# Electron affinity, ionisation energy and band gap across films that contain caesium, computed values

Each of the 9 films that contain caesium in the table was calculated with HSE06 in VASP 6.6.1, and the columns give the electron affinity, ionisation energy and band gap that came out. Before these calculations, the structures had already been relaxed with PBE.

| crystal | crystal structure | film | electron affinity (eV) | ionisation energy (eV) | band gap (eV) |
|---|---|---|---|---|---|
| CsAlBr4(100) | Pnma | 12.6 Å | 2.1 | 7.681 | 5.58 |
| Cs2CdF4(001) | I4/mmm | 14.9 Å | 1.1 | 6.933 | 5.87 |
| CsI3(001) | Pnma | 15.7 Å | 4.0 | 6.788 | 2.83 |
| Cs2RbTlI4(11-20) | – | 11 Å, Tl at the surface | 1.6 | 5.951 | 4.34 |
| CsRbI2(11-20) | – | 11 Å, Rb at the surface | 1.6 | 5.935 | 4.36 |
| CsRbICl(11-20) | R3m | 10.2 Å | 1.4 | 5.873 | 4.46 |
| CsGaS2(100) | C2/c | 10.7 Å | 2.2 | 5.711 | 3.50 |
| Cs2O(11-20) | R-3m | 10.7 Å | 1.4 | 2.711 | 1.36 |
| Cs5Sr2BiSb2(100) | I4mm | 12.0 Å | 1.8 | 2.293 | 0.47 |

Most crystals with a larger band gap also show a higher ionisation energy, but this holds as a tendency rather than a rule. An example that breaks the trend is CsRbICl(11-20), which has a larger band gap than CsI3(001) (4.46 eV and 2.83 eV) but an ionisation energy that is lower (5.873 eV and 6.788 eV).